Each row is one of 6 films that contain zinc, and the columns give the electron affinity, minimum direct gap and ionisation energy. The numbers are calculated, using rev-vdW-DF2 as implemented in CP2K 2026.2. Before any of this, the structures had already been relaxed with PBEsol.

```
crystal           crystal structure   film  electron affinity (eV)  minimum direct gap (eV)  ionisation energy (eV)
Zn3CdHgS5(11-20)                R3m  3.9 Å                    3.79                     2.17                   5.966
Zn3Hg2S5(11-20)                 R3m  3.9 Å                    3.95                     1.99                   5.947
ZnCd2SeS2(100)                I-4m2  4.1 Å                    3.80                     1.93                   5.733
ZnSe(10-10)                wurtzite  6.9 Å                    3.97                     1.79                   5.758
ZnSb2O6(100)               P4_2/mnm  9.4 Å                    7.04                     1.38                   8.414
ZnSnSbAs(11-20)                 R3m  4.3 Å                    4.30                     0.98                   4.951
```

As a rough pattern, crystals with a larger minimum direct gap tend to have a smaller electron affinity, though not every pair follows it. Zn3Hg2S5(11-20) and ZnCd2SeS2(100) go against the trend. Zn3Hg2S5(11-20) has the larger minimum direct gap of the two (1.99 eV versus 1.93 eV), but its electron affinity of 3.95 eV is larger than the 3.80 eV we get for ZnCd2SeS2(100). For the 3 crystals that contain sulfur, the electron affinity averages 3.85 eV, compared with 5.10 eV for the remaining ones. If you scan the electron affinity column, the top value belongs to ZnSb2O6(100) with 7.04 eV and the bottom value to Zn3CdHgS5(11-20) with 3.79 eV.